# Computed gap between filled and empty levels, defect formation energy and maximum shift of a host atom for a set of point defects in crystals that contain zirconium

Listed below are the gap between filled and empty levels, defect formation energy and maximum shift of a host atom of 11 point defects in crystals that contain zirconium, as obtained from calculations at the PBEsol level with VASP.

| crystal | crystal structure | defect | gap between filled and empty levels (eV) | defect formation energy (eV) | max. shift of a host atom (Å) |
|---|---|---|---|---|---|
| Ba3ZrTi2O9 | Amm2 | Zr-on-Ti antisite, cell of 30 atoms | 2.431 | −0.7 | 0.13 |
| ZrCoSb | half-Heusler | H interstitial, cell of 25 atoms | 0.000 | 1.0 | 0.10 |
| ZrHf3O8 | Pmm2 | Li interstitial, cell of 25 atoms | 0.000 | 2.0 | 0.20 |
| ZrTi2Pb3O9 | Pm | Pb vacancy (8-fold site), cell of 29 atoms | 0.907 | 3.7 | 0.69 |
| ZrHfTi2O8 | I-4 | O vacancy (site 2 of 2), cell of 23 atoms | 0.519 | 5.6 | 0.24 |
| ZrTiO4 | Pmc2_1 | O vacancy (next to 2 Ti and 1 Zr), cell of 23 atoms | 0.059 | 5.6 | 0.20 |
| Zr2HfSiO8 | I-4 | O vacancy (4-fold site), cell of 23 atoms | 2.152 | 5.9 | 0.22 |
| Zr3SiO8 | P-43m | O vacancy (4-fold site), cell of 47 atoms | 2.122 | 6.0 | 0.19 |
| Zr2HfTiO8 | Pm | Zr vacancy (site 1 of 2), cell of 23 atoms | 2.667 | 14.1 | 1.37 |
| ZrHf2TiO8 | Cmmm | Hf vacancy, cell of 23 atoms | 0.000 | 15.4 | 0.96 |
| ZrTi3O8 | Cm | Ti vacancy (site 3 of 3), cell of 35 atoms | 0.000 | 15.7 | 0.59 |

In the majority of cases, the crystals of higher defect formation energy are also those of larger maximum shift of a host atom. The O vacancy in Zr3SiO8 and the Pb vacancy in ZrTi2Pb3O9 go against this tendency. The O vacancy in Zr3SiO8 has the higher defect formation energy of the two (6.0 eV against 3.7 eV). Yet its maximum shift of a host atom is smaller: 0.19 Å against 0.69 Å. Of the crystals in the table, 7 contain titanium. Their maximum shift of a host atom averages 0.60 Å, against 0.18 Å for the others. Only neutral defects are considered, and the energies refer to exchange of atoms with the pure elements.